Computed volume per atom and density of states near the Fermi level for a set of crystals of space group Cm

For 9 crystals of space group Cm we collect here the volume per atom and density of states near the Fermi level, obtained from calculations with PBEsol in the unnamed plane-wave code.

| crystal | volume per atom (Å³) | DOS within 0.2 eV of the Fermi level (states/eV per atom) |
|---|---|---|
| Zn2CdTe2O | 22.776 | 0.06 |
| Si3Ge4Sn | 22.940 | 0.06 |
| Si7C | 17.178 | 0.07 |
| AlGaIn2AsN3 | 15.362 | 0.12 |
| WN | 10.753 | 0.13 |
| TaW2CN2 | 10.310 | 0.30 |
| NiCu2Ag | 12.434 | 0.52 |
| CoCu5Pt | 11.854 | 0.72 |
| FeCo2NiB2 | 8.489 | 1.05 |

- There is a general tendency for the density of states near the Fermi level to be lower where the volume per atom is larger.
- The tendency breaks down for NiCu2Ag and WN: NiCu2Ag has the larger volume per atom of the two (12.434 Å³ against 10.753 Å³), yet its density of states near the Fermi level (0.52 states/eV per atom) is higher than that of WN (0.13 states/eV per atom).
- Of the crystals in the table, Si3Ge4Sn has the largest volume per atom, at 22.940 Å³, and FeCo2NiB2 the smallest, at 8.489 Å³.

These results say nothing about whether the crystals can all be made. Some of them exist only on paper.